Below we give the volume per atom and density for 9 crystals of two elements, as calculated with SevenNet-l3i5+D3(BJ) in SevenNet 0.13.0. Unlike the other columns, the mean atomic mass is not a calculated result. It follows from the formula alone.

| crystal | structure | volume per atom (Å³) | mean atomic mass (u) | density (g/cm³) |
|---|---|---|---|---|
| CO2 | R32 | 9.217 | 14.7 | 2.64 |
| MgO | rock salt | 9.290 | 20.2 | 3.60 |
| GeN2 | Pa-3 | 8.771 | 33.5 | 6.35 |
| CoSi | P2_13 | 10.504 | 43.5 | 6.88 |
| BeSe | P-3m1 | 18.269 | 44.0 | 4.00 |
| Y2O3 | P2_1/m | 13.795 | 45.2 | 5.44 |
| SnO2 | P6_222 | 23.211 | 50.2 | 3.59 |
| Ag2S | Pn-3m | 25.807 | 82.6 | 5.31 |
| RuAs2 | Pnnm | 16.711 | 83.6 | 8.31 |

A higher mean atomic mass mostly goes with a larger volume per atom in this set. RuAs2 and SnO2 illustrate a departure: the mean atomic mass is 83.6 u for RuAs2 and 50.2 u for SnO2, but the volume per atom of RuAs2 (16.711 Å³) is smaller than that of SnO2 (23.211 Å³). Ag2S and RuAs2 show that a similar mean atomic mass (82.6 u, 83.6 u) does not imply a similar volume per atom (25.807 Å³, 16.711 Å³). The volume per atom ranges from 8.771 Å³ for GeN2 to 25.807 Å³ for Ag2S.